This table collects calculated Poisson's ratio, isotopically pure lattice thermal conductivity at 300 K, elastic constant C11 and volume per atom for 11 crystals of space group R3m that contain phosphorus. The calculations used PET-OMat-S and were carried out in UPET.

```
crystal      Poisson's ratio  lattice thermal conductivity at 300 K, single isotopes (W/(m K))  C11 (GPa)  volume per atom (Å³)
In4SbAs2P              0.288                                                              7.47       78.0                30.496
In5SbAs3P              0.282                                                              7.30       80.8                30.324
In7As6P                0.272                                                             17.60       90.0                29.197
Al5SbAs3P              0.258                                                             25.71      117.5                24.211
Al4As3P                0.258                                                             47.76      132.4                22.847
Ga7Sb2As2P3            0.244                                                             11.59      109.4                24.182
Ga4SbAs2P              0.238                                                             15.14      106.5                24.558
Ga3B2P5                0.235                                                             28.08      179.5                16.996
AlBP2                  0.229                                                             60.16      181.3                16.171
B7Sb2As2P3             0.167                                                            143.19      276.8                14.246
B5SbAs3P               0.159                                                            212.66      275.7                14.402
```

Of the crystals in the table, In4SbAs2P has the highest Poisson's ratio, at 0.288, and B5SbAs3P has the lowest Poisson's ratio, at 0.159. The Poisson's ratio mostly increases along with the volume per atom, with some exceptions. Compare Ga4SbAs2P and Al4As3P: the volume per atom is 24.558 Å³ for Ga4SbAs2P and 22.847 Å³ for Al4As3P, so Ga4SbAs2P has the larger volume per atom. Its Poisson's ratio is nevertheless lower, at 0.238 against 0.258. Of the crystals listed, 4 contain boron. Their mean Poisson's ratio is 0.198, while the others average 0.263.